**Crystals of space group Cm: density of states near the Fermi level and Fermi velocity**

I ran 6 crystals of space group Cm through FLEUR at the PBE level. The table gives their density of states near the Fermi level and Fermi velocity. Before these runs, the structures were relaxed with a different method, LDA. The mean atomic mass is not a result of the runs. It comes from the formula.

```
crystal  DOS within 0.2 eV of the Fermi level (states/eV per atom)  mean atomic mass (u)  mean Fermi velocity (×10⁵ m/s)
Ga2SbP                                                        0.34                  73.0                            9.17
In2SbP                                                        0.41                  95.6                            8.36
Fe2NiCu                                                       0.77                  58.5                            3.22
NiCuRu2                                                       1.08                  81.1                            2.54
Co2NiCu                                                       1.08                  60.0                            2.34
NiCuRh2                                                       1.45                  82.0                            2.06
```

Crystals with a higher Fermi velocity mostly have a lower density of states near the Fermi level. It's a tendency, not a rule. The highest density of states near the Fermi level in the table belongs to NiCuRh2 (1.45 states/eV per atom). The lowest belongs to Ga2SbP (0.34 states/eV per atom).